Below are bulk modulus and density of 14 crystals that contain indium, calculated with MACE-MPA-0 using MACE 0.3.16. Only the mean atomic mass is not calculated. It is fixed by the formula.

\begin{tabular}{lrrrr}
\hline
crystal & structure & bulk modulus (GPa) & mean atomic mass (u) & density (g/cm³) \\
\hline
YIn2N3 & Immm & 152.8 & 60 & 7.318 \\
LiZr2InNi & Cmmm & 55.0 & 73 & 6.460 \\
Ti4In2NO & P-3m1 & 137.5 & 56 & 6.442 \\
In5Au2Sb7 & R3m & 42.4 & 130 & 6.308 \\
VInSe4 & P2\_1/c & 58.6 & 80 & 5.953 \\
ScInCu2O4 & P2/m & 119.6 & 44 & 5.287 \\
AlGa2In3Sb6 & P3m1 & 44.4 & 103 & 5.220 \\
In2SbP & R3m & 47.9 & 96 & 5.087 \\
Y4ScInN6 & P-6m2 & 114.6 & 50 & 5.074 \\
Sc4AlInN6 & C2/m & 200.3 & 34 & 5.032 \\
Ga4In4As5P3 & P3m1 & 59.2 & 75 & 4.874 \\
AlGaInAs3 & Cc & 62.2 & 73 & 4.746 \\
CaIn & CsCl type & 30.9 & 77 & 4.443 \\
Al4In3As6P & Cm & 68.6 & 67 & 4.360 \\
\hline
\end{tabular}

The highest bulk modulus in the table belongs to Sc4AlInN6, at 200.3 GPa, and the lowest to CaIn, at 30.9 GPa. Crystals with a higher mean atomic mass mostly have a lower bulk modulus. The trend does not hold for YIn2N3 and ScInCu2O4. Although the mean atomic mass of YIn2N3 is higher (60 u versus 44 u), its bulk modulus is higher (152.8 GPa versus 119.6 GPa). The 4 crystals that contain nitrogen have a mean bulk modulus of 151.3 GPa, the others one of 58.9 GPa.